The table lists bulk modulus and Young's modulus for 9 crystals that contain silicon. All values were calculated with MACE-MPA-0 in MACE 0.3.16.

```
crystal      structure  bulk modulus (GPa)  Young's modulus (GPa)
Si5Ge2Sn            Pm                75.2                  96.12
TiSiO4           F-43m               105.2                  73.97
CoPdSiGe          P2_1               113.3                 119.56
Zr2HfTiSi8        Amm2               143.0                 244.90
TiNiPdPtSi4         Pm               146.2                 138.20
Zr2HfTiSi4          Pm               155.6                 249.90
NiPt3Si2Ge2         Pm               158.6                 152.64
NbReSi2Ge2          Cm               174.4                 279.60
Ir4Si3Ge            Pm               190.6                 235.41
```

The Young's modulus ranges from 73.97 GPa for TiSiO4 to 279.60 GPa for NbReSi2Ge2. In most pairs of crystals, the one with the higher bulk modulus also has the higher Young's modulus. One exception is NiPt3Si2Ge2. Its bulk modulus of 158.6 GPa exceeds the 143.0 GPa of Zr2HfTiSi8. Its Young's modulus, 152.64 GPa, is nevertheless lower than the 244.90 GPa of Zr2HfTiSi8. The bulk modulus hardly separates Zr2HfTiSi4 (155.6 GPa) from NiPt3Si2Ge2 (158.6 GPa). The Young's modulus does, at 249.90 GPa against 152.64 GPa.